What follows is a table of 16 crystals of space group Cm. The effective electron mass and formation energy in it were calculated at the r2SCAN level with GPAW. Only the mean atomic mass is not a result of the calculations, since it is just the formula weight divided by the number of atoms.

| crystal | mean atomic mass (u) | electron mass (mₑ) | formation energy (eV/atom) |
|---|---|---|---|
| Al3GaIn2Sb5As | 88.7 | 0.059 | -0.2880 |
| Zn3HgTeSe3 | 95.2 | 0.089 | -0.6140 |
| Cd3Te2S | 104.1 | 0.102 | -0.6135 |
| BeCd4Te3Se2 | 99.9 | 0.116 | -0.6082 |
| Al3Sb2As | 66.6 | 0.137 | -0.3693 |
| Bi2Sb2Te4SeS | 128.3 | 0.139 | -0.2354 |
| YScIn2N4 | 52.4 | 0.179 | -0.9725 |
| CsGeBrCl2 | 71.3 | 0.223 | -1.4795 |
| Mg2Zn3O5 | 32.5 | 0.279 | -2.1081 |
| Al5InN6 | 27.8 | 0.302 | -1.3054 |
| YSc4InN6 | 39.0 | 0.335 | -1.7327 |
| Ge2Bi2S5 | 80.4 | 0.336 | -0.2994 |
| ZrSi2Ge4SnO16 | 33.9 | 0.345 | -2.2172 |
| KPH2SeO3 | 24.9 | 0.443 | -1.5469 |
| Al2B3P2N3 | 19.0 | 0.450 | -0.6371 |
| TaNbAl2O8 | 38.0 | 1.521 | -3.1416 |

The largest effective electron mass in the table belongs to TaNbAl2O8 (1.521 mₑ). The smallest belongs to Al3GaIn2Sb5As (0.059 mₑ). There is a general tendency for the mean atomic mass to be lower when the effective electron mass is larger, but it is a tendency, not a strict rule. Compare Bi2Sb2Te4SeS with Al3GaIn2Sb5As. Although Bi2Sb2Te4SeS has the larger effective electron mass, 0.139 mₑ against 0.059 mₑ, its mean atomic mass of 128.3 u is higher than that of Al3GaIn2Sb5As, 88.7 u.